## Calculated lattice parameter a and formation energy: crystals of space group I-42d

Here 8 crystals of space group I-42d are listed with lattice parameter a and formation energy. These values were calculated in VASP with SG4.

<table>
<tr><th>crystal</th><th>a (Å)</th><th>formation energy (eV/atom)</th></tr>
<tr><td>CdPbP2</td><td>5.9607</td><td>0.1707</td></tr>
<tr><td>MgGeN2</td><td>4.6926</td><td>-0.6075</td></tr>
<tr><td>CdPbAs2</td><td>6.1730</td><td>0.1257</td></tr>
<tr><td>ScCuSe2</td><td>5.6571</td><td>-0.8926</td></tr>
<tr><td>MgGeP2</td><td>5.7667</td><td>-0.2542</td></tr>
<tr><td>MgGeAs2</td><td>5.9732</td><td>-0.1853</td></tr>
<tr><td>InCuSe2</td><td>5.7598</td><td>-0.3774</td></tr>
<tr><td>MgGeSb2</td><td>6.4188</td><td>0.0164</td></tr>
</table>

- The lattice parameter a and the formation energy tend to rise together in this table.
- One exception is MgGeSb2. Its lattice parameter a of 6.4188 Å exceeds the 5.9607 Å of CdPbP2. Its formation energy, 0.0164 eV/atom, is nevertheless lower than the 0.1707 eV/atom of CdPbP2.
- Of the crystals in the table, CdPbP2 has the highest formation energy, at 0.1707 eV/atom. The lowest formation energy belongs to ScCuSe2, at -0.8926 eV/atom.